Table lists 9 crystals of space group P-3m1 with maximum atomic spin moments, calculated with LDA in GPAW. Relaxation was done separately, with PBEsol. The mean atomic mass column comes from the formula, not from the calculations.

```
crystal	mean atomic mass (u)	max. spin moment of an atom (μB)
Li2MnO2	20.16	4.3
Fe2N	41.90	1.5
Ba2CoCuO6	49.31	0.6
Rb2ZnNiCl6	50.77	1.4
SrMn2P2	51.89	1.5
Hf4NbCrN6	78.58	1.7
FePd	81.13	2.7
NiPd	82.56	0.8
HfCrSb2	118.50	2.5
```

Range of maximum atomic spin moment: from 0.6 μB for Ba2CoCuO6 to 4.3 μB for Li2MnO2. In this set, mean atomic mass does not follow maximum atomic spin moment in any clear way.